Using SevenNet-l3i5+D3(BJ) as implemented in SevenNet, we computed the lattice parameter c and volume per atom of 6 crystals of space group Cc. The table below summarizes these values. The mean atomic mass in the table is not a calculated result, but follows directly from the chemical formula.

```
crystal     c (Å)  volume per atom (Å³)  mean atomic mass (u)
Si2CSO     5.5458                  15.7                    23
Al2GaP3    6.6672                  20.2                    36
GaB2Sb3    6.6490                  20.9                    76
InCdAgSe3  7.4744                  28.1                    95
Al2GaSb3   7.5028                  28.8                    81
GaIn2Sb3   7.8384                  32.7                   111
```

As a rule, though not without exceptions, a larger lattice parameter c goes along with a larger volume per atom in this set. The trend does not hold for Al2GaP3 and GaB2Sb3. Although the lattice parameter c of Al2GaP3, 6.6672 Å, is larger than that of GaB2Sb3, 6.6490 Å, its volume per atom is smaller, at 20.2 Å³ against 20.9 Å³.

Averaged over the 3 crystals that contain antimony, the lattice parameter c is 7.3301 Å, compared with 6.5625 Å for the remaining ones. Of all the entries, GaIn2Sb3 reaches the largest lattice parameter c, 7.8384 Å, whereas Si2CSO shows the smallest, 5.5458 Å.